Below are the work function, density of states near the Fermi level and maximum atomic spin moment of 7 films that contain nickel. They come from r2SCAN+rVV10 calculations in the unnamed code. Before these calculations, all structures had been relaxed with PBE.

```
crystal           crystal structure                    film  work function (eV)  DOS within 0.2 eV of the Fermi level (states/eV per atom)  max. spin moment of an atom (μB)
Ga2Fe3Ni3(111)                    –  8 Å, Ni at the surface                4.81                                                       0.49                             2.808
HfFe2Ni2As2(001)                  –  8 Å, Fe at the surface                4.25                                                       0.70                             2.955
FeNi(101)                    P4/mmm                   8.2 Å                4.98                                                       0.73                             3.119
Fe3CoNiPd(010)                 Amm2                   3.7 Å                4.53                                                       0.74                             3.202
Fe4Ni(110)                     I4/m                  13.5 Å                3.97                                                       0.76                             3.193
Fe2CoNi(010)                     Cm                   3.8 Å                4.12                                                       0.77                             3.099
MnCo2Ni(110)                   Pmm2                   8.2 Å                4.79                                                       0.79                             3.813
```

In most cases, a higher density of states near the Fermi level goes with a larger maximum atomic spin moment. An exception is Fe2CoNi(010). Its density of states near the Fermi level of 0.77 states/eV per atom is higher than the 0.74 states/eV per atom of Fe3CoNiPd(010). Its maximum atomic spin moment of 3.099 μB is smaller than the 3.202 μB of Fe3CoNiPd(010).